**Calculated band gaps of crystals of four elements**

For 20 crystals of four elements I calculated the band gaps with WC, using ABINIT, and the following table sets out the results. For the structures I relied on a prior relaxation with r2SCAN, a separate method from the one behind these numbers. Unlike the other values, the mean atomic mass follows from the chemical formula and not from the calculations.

| crystal | mean atomic mass (u) | band gap (eV) |
|---|---|---|
| TlCuSeS (Pmm2) | 95 | 0.00 |
| GeBi2Te2Se2 (R-3m) | 129 | 0.00 |
| Ga3AsPN (Imm2) | 55 | 0.00 |
| Sr2SnPbO6 (Fm-3m) | 60 | 0.00 |
| HfMoCN (P3m1) | 75 | 0.00 |
| ZrHf2CN (R3m) | 95 | 0.00 |
| HfTaNbC3 (P3m1) | 81 | 0.00 |
| Pb5TeSe2S2 (I-4m2) | 139 | 0.25 |
| GaAgSeS (I2_12_12_1) | 72 | 0.64 |
| Na2Mg2SbP (P4mm) | 41 | 0.83 |
| AlCuSeS (Pmm2) | 50 | 0.97 |
| K2InBO4 (F-43m) | 33 | 2.07 |
| Be2AlCuS4 (I-42m) | 30 | 2.24 |
| ScAg3Cl4F2 (I4/mmm) | 55 | 2.67 |
| VIn2PO8 (Amm2) | 37 | 2.80 |
| ZrHf2TiO8 (C222) | 52 | 3.00 |
| Sr2TiSnO6 (Fm-3m) | 44 | 3.15 |
| BaSrZr2O6 (P4/mmm) | 50 | 3.19 |
| Zr2HfTiO8 (I-42m) | 45 | 3.48 |
| Li4AlGa3O8 (P1) | 24 | 3.63 |

Among the 3 crystals that contain titanium, the band gap averages 3.21 eV. Among the others it averages 1.13 eV. As a rough rule, the higher the mean atomic mass, the smaller the band gap, with some exceptions. I would point to BaSrZr2O6 and K2InBO4 as a case that goes against this. Although BaSrZr2O6 has the higher mean atomic mass (50 u, compared with 33 u), its band gap (3.19 eV) is larger than that of K2InBO4 (2.07 eV). Likewise, ZrHf2TiO8 has a higher mean atomic mass than Na2Mg2SbP, at 52 u compared with 41 u, while its band gap, 3.00 eV, is larger than that of Na2Mg2SbP, which is 0.83 eV. I should add that calculations of this kind cannot show whether every crystal here can be made. Some exist only on paper.